Crystals of space group P-6m2: formation energy and mean nearest-neighbour distance

The formation energy and mean nearest-neighbour distance given here for 9 crystals of space group P-6m2 are computed values. They come from PET-MAD-S 1.6 calculations carried out with UPET.

```
crystal   formation energy (eV/atom)  mean nearest-neighbour distance (Å)
NbCu6Mo                       0.2524                                 2.58
Al3In                         0.1466                                 2.85
Mg14AlGa                     -0.0046                                 3.10
HfRuWC                       -0.3034                                 2.32
Mo2PN                        -0.4516                                 2.27
ScTaInC                      -0.5849                                 2.43
ZrMoCS                       -0.9181                                 2.31
Mg2MoP2F                     -1.1564                                 2.18
HfTiN2                       -1.8887                                 2.18
```

The mean nearest-neighbour distance generally increases with the formation energy. This holds for most, though not necessarily all, of the crystals. An example against the trend is NbCu6Mo. Its formation energy of 0.2524 eV/atom exceeds the -0.0046 eV/atom of Mg14AlGa. Its mean nearest-neighbour distance of 2.58 Å is nonetheless smaller than that of Mg14AlGa, which is 3.10 Å.